We calculate density and volume per atom for 13 crystals of space group R3m with MACE-MPA-0, running MACE 0.3.16, and list the results below. Mean atomic mass needs no calculation. The formula fixes it.

\begin{tabular}{lrrr}
\hline
crystal & mean atomic mass (u) & density (g/cm³) & volume per atom (Å³) \\
\hline
Ti4C3 & 32.5 & 4.60 & 11.745 \\
Hg4PbTe4Se & 159.9 & 7.00 & 37.946 \\
HfC & 95.3 & 10.04 & 15.760 \\
Sn4Te3S5 & 84.8 & 5.04 & 27.940 \\
TiTaCo8Cu2 & 68.9 & 9.48 & 12.081 \\
Si4Sn & 46.2 & 3.30 & 23.278 \\
Si3GeSnC3 & 39.0 & 4.55 & 14.219 \\
Mg4TeSe3 & 57.7 & 3.33 & 28.791 \\
HgSiSb2 & 118.0 & 6.06 & 32.333 \\
GaInAsN & 68.4 & 5.82 & 19.491 \\
Cd3Hg2Te5 & 137.6 & 6.19 & 36.898 \\
AlGa2InSb4 & 96.0 & 5.09 & 31.330 \\
SiSnC3 & 36.6 & 5.14 & 11.810 \\
\hline
\end{tabular}

For the volume per atom, Hg4PbTe4Se leads the table with 37.946 Å³, and Ti4C3 comes last with 11.745 Å³. The table shows the mean atomic mass mostly following the volume per atom: larger volume per atom, higher mean atomic mass. Mg4TeSe3 and HfC do not fit the tendency. With the larger volume per atom (28.791 Å³ against 15.760 Å³), Mg4TeSe3 still has the lower mean atomic mass (57.7 u against 95.3 u). The 3 crystals that contain mercury have a mean volume per atom of 35.726 Å³. The others average 19.645 Å³.

Calculations of this kind leave open whether every crystal here can be made. Some of them exist only on paper.